Calculated densities of states near the Fermi level for crystals that contain titanium

FLEUR was used with PBEsol to calculate densities of states near the Fermi level. The calculations cover 8 crystals that contain titanium. The table below gives the results. r2SCAN was used for an earlier relaxation of the crystal structures. The column for mean atomic mass does not come from the calculations. It is derived from the formula of each crystal.

| crystal | structure | DOS within 0.2 eV of the Fermi level (states/eV per atom) | mean atomic mass (u) |
|---|---|---|---|
| Hf2Ti3C2N3 | Imm2 | 0.34 | 56.7 |
| Zr2HfTiN4 | C2/m | 0.37 | 58.1 |
| Hf3TiN4 | Pm-3m | 0.38 | 79.9 |
| Ti3TaAl2N2 | P3m1 | 0.44 | 50.8 |
| ZrTiVN3 | P3m1 | 0.51 | 38.7 |
| HfTiMo2Si4 | Pm | 0.68 | 66.3 |
| TiAlMo | half-Heusler | 1.46 | 56.9 |
| Ti3Sb | Pm-3n | 1.70 | 66.3 |

No clear tendency links the density of states near the Fermi level to the mean atomic mass in these data.